## Crystals that contain calcium: refractive index, maximum zone-centre phonon frequency without LO shift and band gap

Below are 13 crystals that contain calcium with their refractive index, maximum zone-centre phonon frequency without LO shift and band gap. The values come from PBEsol calculations run in VASP 6.6.1. The mean atomic mass is taken from the formula of each crystal. It is not a result of the calculations.

\begin{tabular}{lrrrr}
\hline
crystal & long-wavelength refractive index & max. phonon at Γ, no LO shift (cm⁻¹) & band gap (eV) & mean atomic mass (u) \\
\hline
CaCu2SiSeS3 (Cm) & 2.7 & 509.1 & 1.44 & 46.3 \\
SrCa2Te3 (P-3m1) & 2.6 & 215.3 & 1.39 & 91.8 \\
Na3CaBiSe4 (P-43m) & 2.4 & 255.1 & 1.92 & 70.4 \\
Ca2Zn2SeS3 (P3m1) & 2.3 & 359.3 & 1.44 & 48.3 \\
Ca4PdO6 (R-3c) & 2.3 & 589.6 & 1.85 & 33.0 \\
SrCa2S3 (P-3m1) & 2.3 & 307.3 & 2.17 & 44.0 \\
Ca2BrN (R-3m) & 2.3 & 411.6 & 2.31 & 43.5 \\
Ca2TeSe (R3m) & 2.1 & 222.3 & 2.52 & 71.7 \\
CaZnO2 (R3m) & 2.1 & 535.9 & 1.53 & 34.4 \\
Ca3WO6 (R-3) & 2.0 & 795.4 & 3.36 & 40.0 \\
CaMgC4 (Cmmm) & 2.0 & 1946.1 & 1.68 & 18.7 \\
Ca2SiO4 (I4/mmm) & 1.9 & 742.6 & 4.26 & 24.6 \\
CsCaBr3 (cubic perovskite) & 1.8 & 207.2 & 4.39 & 82.5 \\
\hline
\end{tabular}

CaCu2SiSeS3 has the highest refractive index in the table, 2.7. The lowest refractive index belongs to CsCaBr3, at 1.8. As a rule here, the refractive index is lower in crystals whose band gap is larger. Not every crystal fits. Ca2BrN has the larger band gap (2.31 eV, against 1.68 eV for CaMgC4) but the higher refractive index (2.3, against 2.0). Na3CaBiSe4 and CaZnO2 form a further exception. For Na3CaBiSe4 the band gap is 1.92 eV and for CaZnO2 it is 1.53 eV, so Na3CaBiSe4 has the larger band gap. Even so, the refractive index of Na3CaBiSe4, 2.4, is higher than that of CaZnO2, 2.1. The mean refractive index is 2.4 for the 3 crystals that contain sulfur and 2.1 for all others.